Computed density of states near the Fermi level and work function for films with (001) faces that contain aluminium

The table lists density of states near the Fermi level and work function for 13 films with (001) faces that contain aluminium. We compute all values with r2SCAN in GPAW 26.7.0. Before these calculations, another method, PBEsol, relaxes the crystal structures.

```
crystal         crystal structure                     film  DOS within 0.2 eV of the Fermi level (states/eV per atom)  work function (eV)
AlAu2(001)                 I4/mmm                   17.5 Å                                                       0.24                 4.9
AlCu3Sn(001)                    –   8 Å, Sn at the surface                                                       0.29                 4.4
AlPt(001)                   P2_13                    7.3 Å                                                       0.29                 4.6
Al2Cu3(001)                     –  10 Å, Al at the surface                                                       0.30                 4.5
Al2Pt3Ge(001)                   –   7 Å, Ge at the surface                                                       0.34                 4.7
Al9Rh2(001)                     –   9 Å, Al at the surface                                                       0.37                 4.5
Al(001)                         –  12 Å, Al at the surface                                                       0.40                 4.3
Al2GaAs3(001)                Immm                   22.4 Å                                                       0.41                 4.8
MgAl2Cu(001)                 Cmcm                   10.6 Å                                                       0.42                 4.2
Al7Pt2Rh2(001)                  –   9 Å, Pt at the surface                                                       0.43                 4.6
AlMoGe(001)                     –   8 Å, Al at the surface                                                       0.72                 3.4
NbAl2(001)                      –  12 Å, Nb at the surface                                                       0.82                 5.0
AlCu2Ru2(001)                   –   7 Å, Cu at the surface                                                       1.01                 4.7
```

For the work function, NbAl2(001) leads the table with 5.0 eV, and AlMoGe(001) comes last with 3.4 eV. The work function does not follow the density of states near the Fermi level in any clear way here.